Calculated shear modulus, Debye temperature and longitudinal speed of sound for crystals of three elements

Values of shear modulus, Debye temperature and longitudinal speed of sound were calculated for 11 crystals of three elements using SevenNet-0 in SevenNet and are tabulated here.

```
crystal,structure,shear modulus (GPa),elastic Debye temperature (K),longitudinal speed of sound (km/s)
NbSiC2,P6_3mc,67.28,538,7.631
Mg5SnO6,Cm,33.99,438,5.864
Si10GeSn,Cm,38.19,424,6.533
Fe2SiGe,P2_1,48.78,375,5.213
Ge2OF5,C2/m,23.43,336,4.665
GaAlAs2,R3m,30.12,305,4.881
MgZn3Se4,Pm-3m,31.17,290,4.426
AlCoAg,P3m1,25.19,254,4.649
YbPd3Pt2,Cmmm,48.08,241,3.940
TaCd2N3,C2/m,24.03,227,3.886
InAgAu2,I-4m2,4.37,73,2.824
```

Across the table, NbSiC2 is at the top end of the shear modulus range with 67.28 GPa, and InAgAu2 is at the bottom end with 4.37 GPa. There is a positive tendency: where the shear modulus is higher, the longitudinal speed of sound is usually higher.

The tendency does not hold for YbPd3Pt2 and GaAlAs2. Although YbPd3Pt2 has a higher shear modulus (48.08 GPa against 30.12 GPa), its longitudinal speed of sound is lower (3.940 km/s against 4.881 km/s). Crystals that contain silicon, 3 in total, average 51.42 GPa in shear modulus, compared with 27.55 GPa for the remaining ones.